### Calculated values of band gap, surface energy, density of states near the Fermi level and mean nearest-neighbour distance for films that contain oxygen

The table reports band gap, surface energy, density of states near the Fermi level and mean nearest-neighbour distance for 11 films that contain oxygen. These values were not measured but calculated, with PBEsol in the unnamed plane-wave code.

| crystal | crystal structure | film | band gap (eV) | surface energy (J/m²) | DOS within 0.2 eV of the Fermi level (states/eV per atom) | mean nearest-neighbour distance (Å) |
|---|---|---|---|---|---|---|
| Ba6NO3F2(010) | C2/m | 5.9 Å | 0.00 | 0.486 | 0.37 | 2.5610 |
| Ba2IrO4(100) | I4/mmm | 10.0 Å | 0.00 | 1.001 | 0.78 | 2.1768 |
| Ca2CuO3(100) | Immm | 9.7 Å | 0.00 | 1.479 | 0.21 | 2.0002 |
| ScWO4(010) | Cmmm | 13.9 Å | 0.00 | 0.648 | 0.44 | 1.9627 |
| NbWO4(100) | Cmmm | 10.5 Å | 0.00 | 1.649 | 0.45 | 1.9546 |
| IrO2(001) | Pa-3 | 12.2 Å | 0.00 | 2.049 | 0.76 | 1.9543 |
| LiFeO2(11-20) | R-3m | 8.4 Å | 0.00 | 1.332 | 0.50 | 1.9089 |
| LiTi2O4(010) | Imm2 | 4.0 Å | 0.00 | 0.656 | 0.46 | 1.8898 |
| RuO2(110) | Pa-3 | 6.8 Å | 0.00 | 1.895 | 0.60 | 1.8860 |
| ZnCuO2(110) | Pmma | 6.0 Å | 0.00 | 0.976 | 0.45 | 1.8848 |
| VO2(100) | P4_2/mnm | 4.5 Å | 0.00 | 0.825 | 0.39 | 1.7863 |

The largest mean nearest-neighbour distance in the table is found for Ba6NO3F2(010) (2.5610 Å), and the smallest mean nearest-neighbour distance for VO2(100) (1.7863 Å). A clear correlation between mean nearest-neighbour distance and surface energy is not found in the present data. The surface energy of ScWO4(010) is 0.648 J/m², that of NbWO4(100) is 1.649 J/m², although their mean nearest-neighbour distances are close, at 1.9627 Å and 1.9546 Å.